# Lattice parameter c, volume per atom and formation energy for crystals with the rutile structure

We calculated the lattice parameter c, volume per atom and formation energy of 6 crystals with the rutile structure with PET-MAD-S 1.6+D3(BJ), using UPET. The values are collected below. Only the mean atomic mass is not a calculated value. It is derived from the formula.

```
crystal   c (Å)  mean atomic mass (u)  volume per atom (Å³)  formation energy (eV/atom)
MgH2     2.9945                  8.77                 9.787                       -0.25
HgF2     4.2073                 79.53                16.621                       -1.59
SrF2     3.8677                 41.87                19.319                       -4.17
CdF2     3.5202                 50.14                15.099                       -2.46
CaF2     3.5671                 26.02                15.771                       -4.21
MgF2     3.0298                 20.77                10.693                       -3.88
```

Of all entries, SrF2 reaches the largest volume per atom with 19.319 Å³, while MgH2 stays at 9.787 Å³, the smallest value listed. The volume per atom and the lattice parameter c tend to rise together: where the volume per atom is larger, the lattice parameter c is usually larger.

SrF2 goes against this tendency. Its volume per atom is larger than that of HgF2 (19.319 Å³ against 16.621 Å³), yet its lattice parameter c is smaller (3.8677 Å against 4.2073 Å). The series MgF2 10.693 Å³, CaF2 15.771 Å³, SrF2 19.319 Å³ shows the volume per atom increasing with each heavier element of the group.